**Table: density, shear modulus, longitudinal speed of sound and Debye temperature of crystals that contain germanium**

We ran PET-OMat-S calculations in UPET 0.3.1 for 11 crystals that contain germanium. The table gives the resulting density, shear modulus, longitudinal speed of sound and Debye temperature for each of them.

```
crystal,density (g/cm³),shear modulus (GPa),longitudinal speed of sound (km/s),elastic Debye temperature (K)
HfSi4GeN8 (P1),5.17,88,7.53,617
Mn3Ge (Pm-3n),8.41,86,5.69,467
Cr6GeSn (P-6m2),7.87,72,5.80,427
Zn3SiGe2C3S3 (P31c),4.59,71,6.69,526
ZrNi6Si3Ge3 (P-6m2),7.32,69,5.79,435
Pt6Si3Ge (C2/m),14.16,65,4.42,287
PdIrGe2 (P2_1/c),11.34,61,4.47,304
Cr4GeS8 (F-43m),4.21,52,6.05,459
GeSn3O8 (P-4m2),5.75,51,6.05,419
MnGeS2 (C2/m),4.27,36,5.08,362
Cd2GePbAs4 (I-4),5.81,19,3.49,199
```

Of all crystals here, Cd2GePbAs4 comes out with the lowest Debye temperature, 199 K. At the other end is HfSi4GeN8, with 617 K. Crystals with a higher longitudinal speed of sound mostly have a higher Debye temperature as well. GeSn3O8 and Mn3Ge go against this tendency. With a longitudinal speed of sound of 6.05 km/s, GeSn3O8 is above Mn3Ge (5.69 km/s), while the Debye temperature of GeSn3O8, 419 K, is lower than that of Mn3Ge, 467 K.